**Calculated density, density of states near the Fermi level, lattice parameter b and lattice parameter c of crystals of space group F222 that contain silicon**

This table records the density, density of states near the Fermi level, lattice parameter b and lattice parameter c calculated for 6 crystals of space group F222 that contain silicon. VASP 6.6.1 was used with optB86b-vdW throughout.

```
crystal  density (g/cm³)  DOS within 0.2 eV of the Fermi level (states/eV per atom)  b (Å)  c (Å)
HfTiSi4              6.2                                                        0.3   8.46  8.734
ZrHfSi4              6.5                                                        0.3   8.65  8.931
TiTaSi4              6.6                                                        0.3   8.31  8.619
ZrTiSi4              4.5                                                        0.4   8.49  8.788
TiWSi4               6.9                                                        0.3   8.29  8.546
HfTaSi4              8.5                                                        0.2   8.47  8.773
```

Of the crystals in the table, HfTaSi4 had the highest density, at 8.5 g/cm³, and ZrTiSi4 the lowest, at 4.5 g/cm³. Crystals with a higher density of states near the Fermi level mostly had a lower density.